Calculations with PBEsol in the unnamed code yield the mean nearest-neighbour distance and effective electron mass of 8 sheets that contain indium, which the table collects.

```
crystal       mean nearest-neighbour distance (Å)  electron mass (mₑ)
InS                                         2.517                0.24
AlGa2In3Se6                                 2.543                0.17
AlGaIn10Te12                                2.747                0.21
GaIn3Se3S                                   2.520                0.18
AlIn5Te6                                    2.750                0.37
In2SeS                                      2.550                0.21
GaIn5Te6                                    2.730                0.15
In6Se5S                                     2.609                0.19
```

The table shows no clear relation between effective electron mass and mean nearest-neighbour distance. With 2.750 Å, AlIn5Te6 has the largest mean nearest-neighbour distance of all, while the mean nearest-neighbour distance of InS, 2.517 Å, is the smallest in the table.